Crystals of space group Pmmm that contain palladium compared by mean nearest-neighbour distance and density

The table lists the mean nearest-neighbour distance and density of 10 crystals of space group Pmmm that contain palladium. All values were calculated with PBE in VASP 6.6.1.

```
crystal     mean nearest-neighbour distance (Å)  density (g/cm³)
AgPd                                       2.80           10.815
MnFePd5Pt                                  2.74           11.702
Pd3Pt3Si2                                  2.73           13.585
FePd3                                      2.71           10.617
MnPd2Ru                                    2.71           10.486
FeNiPdPt                                   2.66           12.668
MnCo4Pd2Pt                                 2.63           11.069
Fe2PdRu                                    2.58           10.043
Ti2V2PdSi3                                 2.57            5.793
CaPdSO                                     2.30            4.542
```

The density ranges from 4.542 g/cm³ for CaPdSO to 13.585 g/cm³ for Pd3Pt3Si2. Crystals with a higher density tend to have a larger mean nearest-neighbour distance. FeNiPdPt and AgPd go against this trend. The density of FeNiPdPt is higher (12.668 g/cm³ against 10.815 g/cm³). Yet its mean nearest-neighbour distance is smaller: 2.66 Å against 2.80 Å. The mean density is 12.256 g/cm³ among the 4 crystals that contain platinum and 8.716 g/cm³ among the remaining ones.